### Films with (11-20) faces: electron affinity, minimum direct gap and ionisation energy

The table lists electron affinity, minimum direct gap and ionisation energy for 10 films with (11-20) faces, calculated with HSE03 in VASP 6.6.1. The crystal structures used here had been relaxed with PBE.

```
crystal          crystal structure                     film  electron affinity (eV)  minimum direct gap (eV)  ionisation energy (eV)
Na2BrCl(11-20)                R-3m                   10.4 Å                    2.00                    4.755                     6.8
AlBN2(11-20)                   R3m                    5.7 Å                    2.54                    3.466                     5.9
AlN(11-20)                wurtzite                    7.8 Å                    2.66                    3.671                     6.3
HfSiC2(11-20)                 P3m1                    8.3 Å                    2.71                    1.232                     3.9
BeSe(11-20)                      –  11 Å, Se at the surface                    2.71                    3.816                     6.5
TiSiC2(11-20)                 P3m1                    9.7 Å                    2.97                    1.510                     4.5
RbAsF6(11-20)                  R-3                    3.9 Å                    3.34                    7.461                    10.8
In2PN(11-20)                  P3m1                    7.8 Å                    4.50                    1.069                     5.5
AlInSbAs(11-20)                R3m                    6.6 Å                    4.53                    0.911                     5.2
MgSnN2(11-20)                 P3m1                    5.2 Å                    4.78                    0.881                     5.7
```

A larger electron affinity generally goes with a smaller minimum direct gap, though not in every case. An exception: RbAsF6(11-20) has a larger electron affinity than AlBN2(11-20) (3.34 eV, 2.54 eV), while its minimum direct gap of 7.461 eV is larger than the 3.466 eV of AlBN2(11-20). At the top of the electron affinity range is MgSnN2(11-20) with 4.78 eV. At the bottom is Na2BrCl(11-20) with 2.00 eV.